The table lists mean nearest-neighbour distance and formation energy for 12 crystals that contain nitrogen. All values were calculated at the SevenNet-0 level with SevenNet.

| crystal | structure | mean nearest-neighbour distance (Å) | formation energy (eV/atom) |
|---|---|---|---|
| YSc4N5 | I4/m | 2.2183 | -1.8894 |
| YSc3AlN5 | Cm | 2.1517 | -1.6761 |
| ZrHf3Mo2N6 | R3 | 2.2249 | -1.0987 |
| Zr4HfN5 | Immm | 2.2868 | -1.7254 |
| As4N3F3 | C2/m | 2.0065 | -0.3450 |
| NbCr2MoN4 | Pmm2 | 2.0635 | -0.4720 |
| TiSiN2O | Cc | 1.7183 | -1.7666 |
| Sc6AlInN8 | C2/m | 2.1886 | -1.5702 |
| Si2GeN4 | I-42d | 1.7678 | -0.7283 |
| In4AsN3 | Pmm2 | 2.2618 | 0.1136 |
| Sc4Al2GaInN8 | Cmmm | 2.1257 | -1.2117 |
| ScGaN2 | P3m1 | 2.0036 | -1.0364 |

The largest mean nearest-neighbour distance in the table belongs to Zr4HfN5, at 2.2868 Å. The smallest belongs to TiSiN2O, at 1.7183 Å. The formation energy does not follow the mean nearest-neighbour distance in any obvious way.